### Crystals that contain niobium compared by shear modulus and formation energy

We report shear modulus and formation energy of 8 crystals that contain niobium, all computed with SevenNet-0 using SevenNet 0.13.0.

```
crystal     structure  shear modulus (GPa)  formation energy (eV/atom)
Li4TiNb3        Im-3m                 22.1                        0.55
Zr3Nb3Hg2        P321                 25.0                        0.04
TiNbGe4          F222                 51.2                       -0.43
TiNbCo4          Pmma                 53.9                       -0.26
HfNb2VN4         P2/m                 64.8                       -1.14
Ba3NbSn2O9      P-3m1                 69.7                       -2.43
HfTi3NbN5         R3m                101.1                       -1.62
HfTa4NbN6          Cm                107.6                       -1.17
```

Where the formation energy is higher, the shear modulus is usually lower. Compared with Ba3NbSn2O9, HfTa4NbN6 has a higher formation energy, -1.17 eV/atom against -2.43 eV/atom, but a higher shear modulus, 107.6 GPa against 69.7 GPa.